A table of minimum direct gap, electron affinity and ionisation energy for films that contain antimony

We calculated the minimum direct gap, electron affinity and ionisation energy of 12 films that contain antimony with PBEsol, using VASP. The results are shown in the table below. These calculations did not relax the structures themselves. The structures had already been relaxed with PBE.

| crystal | crystal structure | film | minimum direct gap (eV) | electron affinity (eV) | ionisation energy (eV) |
|---|---|---|---|---|---|
| GaAlSb2(11-20) | R3m | 13.2 Å | 0.719 | 4.07 | 4.687 |
| GaInSbAs(11-20) | P3m1 | 4.4 Å | 1.528 | 3.72 | 5.249 |
| Ga2BiSb(110) | I-42d | 8.9 Å | 0.429 | 4.06 | 4.321 |
| PbSb2O6(11-20) | P-31m | 10.8 Å | 2.236 | 5.02 | 7.257 |
| BiSbTe2S(010) | C2/m | 8.4 Å | 0.991 | 4.10 | 5.013 |
| Al4SbAsP2(010) | Cm | 8.1 Å | 1.268 | 4.31 | 5.369 |
| Al2SbAs(11-20) | R3m | 12.7 Å | 1.150 | 4.29 | 4.981 |
| Ge2BiSbTe5(010) | Cm | 12.3 Å | 0.677 | 4.08 | 4.751 |
| B2SbAs(11-20) | P3m1 | 3.6 Å | 1.007 | 4.34 | 5.247 |
| GaSb(110) | zinc blende | 17.6 Å | 0.353 | 4.16 | 4.494 |
| In3SbP2(100) | I-4m2 | 4.4 Å | 0.989 | 3.79 | 4.774 |
| AlGa2SbAs2(11-20) | P3m1 | 4.2 Å | 1.520 | 3.78 | 5.242 |

There is a tendency in the table: where the minimum direct gap is larger, the ionisation energy is usually higher as well. It is a tendency, not a strict law, so some crystals may not follow it. One exception is given by GaAlSb2(11-20) and Ge2BiSbTe5(010), with values of minimum direct gap of 0.719 eV and 0.677 eV and values of ionisation energy of 4.687 eV and 4.751 eV. Here the crystal with the larger minimum direct gap, GaAlSb2(11-20), has the lower ionisation energy.

The minimum direct gap spans a range from 0.353 eV for GaSb(110) up to 2.236 eV for PbSb2O6(11-20). These are the smallest and largest values in the table. We can split the table into two groups. The 3 crystals that contain bismuth have an average minimum direct gap of 0.699 eV, and the other crystals average 1.197 eV.